## Crystals of space group P-6m2 that contain fluorine: calculated lattice parameter a, density and formation energy

Listed below are 7 crystals of space group P-6m2 that contain fluorine together with their lattice parameter a, density and formation energy. These values were obtained from r2SCAN calculations in the unnamed code. Unlike the other columns, the mean atomic mass derives from the chemical formula alone.

| crystal | mean atomic mass (u) | a (Å) | density (g/cm³) | formation energy (eV/atom) |
|---|---|---|---|---|
| KCaCO3F | 22.6 | 5.08 | 2.638 | −2.635 |
| KSrCO3F | 29.4 | 5.25 | 3.043 | −2.618 |
| RbSrCO3F | 36.0 | 5.29 | 3.602 | −2.624 |
| La2HS2F | 60.3 | 4.13 | 5.284 | −2.650 |
| La2HSeSF | 68.1 | 4.16 | 5.729 | −2.600 |
| La2HSe2F | 76.0 | 4.18 | 6.131 | −2.552 |
| ScZn2Te3F | 82.5 | 3.98 | 6.420 | −1.155 |

- The data indicate that formation energy and mean atomic mass tend to increase together. A higher formation energy is mostly accompanied by a higher mean atomic mass.
- The tendency is not followed by KSrCO3F and La2HS2F. Here KSrCO3F has the higher formation energy, −2.618 eV/atom compared with −2.650 eV/atom, while its mean atomic mass of 29.4 u is lower than the value of 60.3 u for La2HS2F.
- At −1.155 eV/atom, the formation energy of ScZn2Te3F is the highest in this set. That of La2HS2F, at −2.650 eV/atom, is the lowest.
- A close match in formation energy does not imply a close match in mean atomic mass. The formation energy of RbSrCO3F is −2.624 eV/atom and that of La2HSeSF is −2.600 eV/atom, while the corresponding mean atomic masses are 36.0 u and 68.1 u.